The density of states near the Fermi level and maximum atomic spin moment of 12 crystals that contain manganese were calculated with LDA (VWN) in FLEUR, and the results are collected in the following table. The calculations were performed on structures relaxed beforehand with PBEsol.

```
crystal             DOS within 0.2 eV of the Fermi level (states/eV per atom)  max. spin moment of an atom (μB)
MnGaSe2Br (P2/m)                                                         0.28                              4.03
MnGaSe2I (P2/m)                                                          0.37                              3.86
CaMn2Sb2 (P-3m1)                                                         1.15                              2.78
MnAg2N2 (P-3m1)                                                          0.45                              2.26
MnZn2Au (P4/mmm)                                                         0.46                              2.67
Mn5Co3NiPt (P4mm)                                                        0.89                              3.19
MnPt (R-3m)                                                              1.20                              3.42
Mn6AlSnC2 (P4/mmm)                                                       0.77                              1.09
MnCoPdPt (P4mm)                                                          1.03                              3.55
BaYMn2O5 (P4/mmm)                                                        0.37                              3.16
Mn2S3 (R-3c)                                                             0.64                              1.93
MnO (rock salt)                                                          0.58                              3.97
```

The highest density of states near the Fermi level in the table belongs to MnPt (1.20 states/eV per atom), the lowest density of states near the Fermi level to MnGaSe2Br (0.28 states/eV per atom). Neither a rising nor a falling trend of the maximum atomic spin moment with the density of states near the Fermi level can be identified in these data. Separating the 3 crystals that contain platinum from the others gives mean densities of states near the Fermi level of 1.04 states/eV per atom and 0.56 states/eV per atom, respectively.